This table contains 11 crystals that contain nitrogen together with their elastic constant C44 and static permittivity, each calculated with PBEsol as implemented in the unnamed code.

| crystal | structure | C44 (GPa) | static relative permittivity |
|---|---|---|---|
| Zr3N4 | I-43d | 39.90 | 19 |
| Hf3N4 | I-43d | 47.16 | 14 |
| ZrZnN2 | P3m1 | 51.00 | 36 |
| Sc6AsN5 | P31m | 61.69 | 16 |
| Hf2SN2 | P6_3/mmc | 84.95 | 20 |
| Al6PN5 | P31m | 86.90 | 11 |
| Sc3GaInN5 | R3m | 91.81 | 45 |
| Sc2AlIn2N5 | R3m | 99.90 | 38 |
| Sc2AlInN4 | R-3m | 107.06 | 37 |
| Ge3N4 | I-43d | 149.75 | 12 |
| MgSiN2 | I-42d | 168.09 | 9 |

Sorting the crystals by static permittivity does not produce any clear ordering in elastic constant C44. Of the crystals in the table, MgSiN2 has the highest elastic constant C44 (168.09 GPa) and Zr3N4 the lowest elastic constant C44 (39.90 GPa).